This brief covers 8 crystals of four elements. The maximum atomic spin moment and mean nearest-neighbour distance in the table come from my LDA+U calculations in SIESTA. The mean atomic mass is not a calculated result. It follows directly from the formula.

| crystal | structure | max. spin moment of an atom (μB) | mean nearest-neighbour distance (Å) | mean atomic mass (u) |
|---|---|---|---|---|
| CaMnC2O6 | R-3 | 4.56 | 1.48 | 21.50 |
| TiMn2SnO6 | R3 | 4.52 | 2.00 | 37.24 |
| HfMn2SnO6 | R3 | 4.53 | 2.04 | 50.31 |
| CrAlCl2O2 | Pmm2 | 2.88 | 2.05 | 30.31 |
| ZrMn2SnO6 | R3 | 4.53 | 2.05 | 41.58 |
| VCrCl2O2 | Pmm2 | 2.94 | 2.09 | 34.31 |
| Ba2MnWO6 | Fm-3m | 4.49 | 2.13 | 60.94 |
| TiNiBr2O2 | Pmm2 | 1.61 | 2.14 | 49.73 |

CaMnC2O6 has the largest maximum atomic spin moment here (4.56 μB), while TiNiBr2O2 has the smallest (1.61 μB). On the whole, a larger mean nearest-neighbour distance mostly comes with a smaller maximum atomic spin moment here. Compare Ba2MnWO6 with CrAlCl2O2: Ba2MnWO6 has the larger mean nearest-neighbour distance (2.13 Å versus 2.05 Å), but a maximum atomic spin moment (4.49 μB) that is larger than that of CrAlCl2O2 (2.88 μB). I note that Ba2MnWO6 and TiNiBr2O2 are close in mean nearest-neighbour distance, 2.13 Å versus 2.14 Å, yet far apart in maximum atomic spin moment, 4.49 μB versus 1.61 μB.